## Worked example: Poisson's ratio, Young's modulus and bulk modulus of crystals that contain tellurium

Here we look at 7 crystals that contain tellurium. Their Poisson's ratio, Young's modulus and bulk modulus, given in the table, come from calculations with PET-OMAD-S carried out in UPET 0.3.1. Only the mean atomic mass does not stem from the calculations, since the formula already determines it.

```
crystal	Poisson's ratio	mean atomic mass (u)	Young's modulus (GPa)	bulk modulus (GPa)
Tl2Bi2Te3Se (Cm)	0.29	161.06	41.05	32.3
CdHg3Te4 (P-43m)	0.38	153.07	26.91	38.1
Cs4SnTe4 (P-43m)	0.28	128.97	12.19	9.4
Ga2Tl2Te3Se (Cmcm)	0.26	126.25	38.46	26.6
SnTe (NiAs type)	0.36	123.16	32.52	37.8
Cd6Te5Se (P2/m)	0.32	115.95	60.20	54.9
Sn3TeSe2 (P2/m)	0.31	106.95	57.39	49.8
```

The Poisson's ratio and the bulk modulus tend to rise together: where the Poisson's ratio is higher, the bulk modulus is usually higher too. CdHg3Te4 and Cd6Te5Se go against this tendency. CdHg3Te4 has the higher Poisson's ratio (0.38 against 0.32), yet its bulk modulus is lower: 38.1 GPa against 54.9 GPa.

Likewise, SnTe has a higher Poisson's ratio than Sn3TeSe2 (0.36 versus 0.31), but its bulk modulus is lower, with 37.8 GPa for SnTe compared with 49.8 GPa for Sn3TeSe2. Of all the crystals in the table, CdHg3Te4 has the highest Poisson's ratio, 0.38, and Ga2Tl2Te3Se the lowest, 0.26.